### Table of density and volume per atom for elemental crystals

For 8 elemental crystals, density and volume per atom were computed with PBE+D2, using ABINIT, and are collected below.

```json
[
  {"crystal": "Be (hcp)", "density (g/cm³)": 2.0, "volume per atom (Å³)": 7.66},
  {"crystal": "As (P6/mmm)", "density (g/cm³)": 5.1, "volume per atom (Å³)": 24.59},
  {"crystal": "Ge (P6_3/mmc)", "density (g/cm³)": 5.4, "volume per atom (Å³)": 22.51},
  {"crystal": "Ge (Cmmm)", "density (g/cm³)": 6.6, "volume per atom (Å³)": 18.32},
  {"crystal": "In (fcc)", "density (g/cm³)": 6.9, "volume per atom (Å³)": 27.79},
  {"crystal": "Sn (I4_1/amd)", "density (g/cm³)": 7.3, "volume per atom (Å³)": 26.91},
  {"crystal": "Pd (hcp)", "density (g/cm³)": 12.0, "volume per atom (Å³)": 14.77},
  {"crystal": "Ru (hcp)", "density (g/cm³)": 12.6, "volume per atom (Å³)": 13.29}
]
```

Looking down the volume per atom column, the values run from 7.66 Å³ for Be to 27.79 Å³ for In. For this set, volume per atom shows no obvious dependence on density. The density follows from dividing the mean atomic mass by the volume per atom. Using u and Å³, multiply by 1.6605 to get g/cm³.